The entropy at 298 K and Young's modulus of 13 crystals of the CsCl type are collected here. Each value is the result of a calculation with PBEsol in Quantum ESPRESSO 7.5.

| crystal | entropy at 298 K (J/(K·mol of atoms)) | Young's modulus (GPa) |
|---|---|---|
| MgTl | 49 | 16.98 |
| RbI | 59 | 19.76 |
| RbBr | 54 | 24.78 |
| CsCl | 51 | 27.28 |
| RbCl | 47 | 29.13 |
| SrTl | 55 | 44.76 |
| CaHg | 48 | 60.19 |
| InPd | 44 | 93.95 |
| ScPt | 44 | 122.04 |
| ZrZn | 36 | 132.75 |
| GaIr | 35 | 144.54 |
| FeSi | 19 | 322.10 |
| AlOs | 28 | 329.77 |

Where the Young's modulus is higher, the entropy at 298 K is mostly lower. Compare SrTl with MgTl. With 44.76 GPa against 16.98 GPa, SrTl has the higher Young's modulus. Its entropy at 298 K, however, is higher, at 55 J/(K·mol of atoms) against 49 J/(K·mol of atoms). Crystals that contain rubidium, 3 in all, average 24.56 GPa in Young's modulus, against 129.44 GPa for the rest. One element is exchanged down its group, and the Young's modulus goes down with each exchange: RbCl 29.13 GPa, RbBr 24.78 GPa, RbI 19.76 GPa. The Young's modulus is highest for AlOs, at 329.77 GPa, and lowest for MgTl, at 16.98 GPa.